Density of states near the Fermi level and maximum atomic spin moment across point defects in crystals that contain nickel

For 12 point defects in crystals that contain nickel, we calculated the density of states near the Fermi level and maximum atomic spin moment with r2SCAN in the unnamed code, and the results are gathered in the table below.

```
crystal,crystal structure,defect,DOS within 0.4 eV of the Fermi level (states/eV per atom),max. spin moment of an atom (μB)
CoNiRu2,Pmmm,6.25% Fe,1.140,3.129
MnNi,CsCl type,"Au-doped, cell of 32 atoms",0.504,3.883
LaNi5,P6/mmm,"Ni vacancy (6-fold site), cell of 35 atoms",0.855,0.495
MnNi4Pd2Pt,P4mm,"Ag-doped, cell of 32 atoms",0.867,3.800
FeNi6Pt,Fm-3m,"Ni-on-Pt antisite, cell of 32 atoms",0.846,3.288
LiNiP2O7,C2,"O vacancy (site 4 of 4), cell of 32 atoms",0.110,1.644
Ni3Pt,Cu3Au type,"Pd-doped, cell of 32 atoms",1.132,0.921
Ni2Pt2Si3Ge,P4mm,"Co-doped, −2% biaxial strain in the (001) plane, cell of 32 atoms",0.214,1.754
InNi,CsCl type,25% Co,0.368,1.539
MnZnNi6,P4/mmm,"Ni vacancy (site 1 of 2), cell of 31 atoms",0.744,3.659
FeCo8Ni3,P-31m,"Fe-on-Ni antisite (site 1 of 2), cell of 36 atoms",0.788,2.962
Fe2NiPt,Cmmm,"Pt vacancy, cell of 31 atoms",0.652,3.145
```

CoNiRu2 with 6.25% Fe has the highest density of states near the Fermi level of the table, 1.140 states/eV per atom. At the other end is the O vacancy in LiNiP2O7, with 0.110 states/eV per atom. For this set of crystals, the maximum atomic spin moment and the density of states near the Fermi level vary without any clear link between them. Although CoNiRu2 with 6.25% Fe and the Pt vacancy in Fe2NiPt share nearly the same maximum atomic spin moment, 3.129 μB and 3.145 μB, they differ clearly in density of states near the Fermi level, which is 1.140 states/eV per atom for CoNiRu2 with 6.25% Fe and 0.652 states/eV per atom for the Pt vacancy in Fe2NiPt.